### Surface energy, band gap and work function of films that contain arsenic

This table contains 10 films that contain arsenic. Their surface energy, band gap and work function were not taken from experiment but calculated with PBE in the unnamed code.

| crystal | crystal structure | film | surface energy (J/m²) | band gap (eV) | work function (eV) |
|---|---|---|---|---|---|
| GdCuAs2(100) | P4/nmm | 3.9 Å | 0.9 | 0.000 | 4.30 |
| SrPtAs(11-20) | P6_3/mmc | 6.4 Å | 0.9 | 0.000 | 3.61 |
| In3AsP2(110) | P4mm | 11.3 Å | 0.3 | 0.000 | 4.24 |
| GaNi2As(010) | Pmn2_1 | 10.9 Å | 1.6 | 0.000 | 4.21 |
| CrAs(010) | Pnma | 5.4 Å | 1.3 | 0.000 | 4.55 |
| SrCu4As2(10-10) | R-3m | 6.1 Å | 0.8 | 0.000 | 3.74 |
| GaCoCuAs(010) | Pmn2_1 | 11.5 Å | 1.5 | 0.000 | 4.44 |
| Sr4As2O(100) | I4/mmm | 12.2 Å | 0.7 | 0.000 | 2.82 |
| Al5GaAs6(100) | C2/m | 20.0 Å | 0.5 | 0.000 | 4.68 |
| WAs2(110) | C2/m | 6.2 Å | 1.0 | 0.000 | 4.74 |

The highest surface energy in the table is found for GaNi2As(010) (1.6 J/m²), the lowest for In3AsP2(110) (0.3 J/m²). The surface energy and the work function appear to be unrelated for the crystals listed here. Of the crystals listed, 3 contain gallium. Their mean surface energy is 1.2 J/m², against 0.8 J/m² for the remaining entries.